Computed shear modulus, volume per atom and elastic constant C44 for crystals of space group R3 that contain sulfur

I calculated the shear modulus, volume per atom and elastic constant C44 of 14 crystals of space group R3 that contain sulfur with MACE-MPA-0, running MACE, and set out the values in the table below.

```
crystal     shear modulus (GPa)  volume per atom (Å³)  C44 (GPa)
LiCuBi2S6                 12.91                  21.7         12
Li2TaOsS6                 16.37                  18.2         14
Mg6TeSeS4                 14.78                  25.5         14
MnSnS3                    21.70                  22.0         15
InSnPS6                   20.88                  21.3         15
SnSbPS6                   17.63                  22.2         16
Mg2TiGeS6                 18.84                  19.5         18
Zn5CdSe4S2                24.11                  23.5         21
ScAlGaInS6                27.86                  20.0         24
Al2In2S3O3                19.16                  14.6         24
Sc2AlGaS6                 31.83                  19.7         30
Al3GaS6                   39.44                  17.9         31
Ni4Sb3S5                  45.40                  17.1         54
Ni3SO6                    96.68                   9.4         82
```

The elastic constant C44 ranges from 12 GPa for LiCuBi2S6 to 82 GPa for Ni3SO6. Looking down the table, I see that the crystals with a higher shear modulus mostly show a higher elastic constant C44 too. Consider MnSnS3 and Mg2TiGeS6. The shear modulus is 21.70 GPa for MnSnS3 and 18.84 GPa for Mg2TiGeS6, so MnSnS3 has the higher shear modulus. Its elastic constant C44, however, is lower: 15 GPa, as against 18 GPa. Some of these crystals exist only on paper, and calculations of this kind cannot settle whether all of them can be made.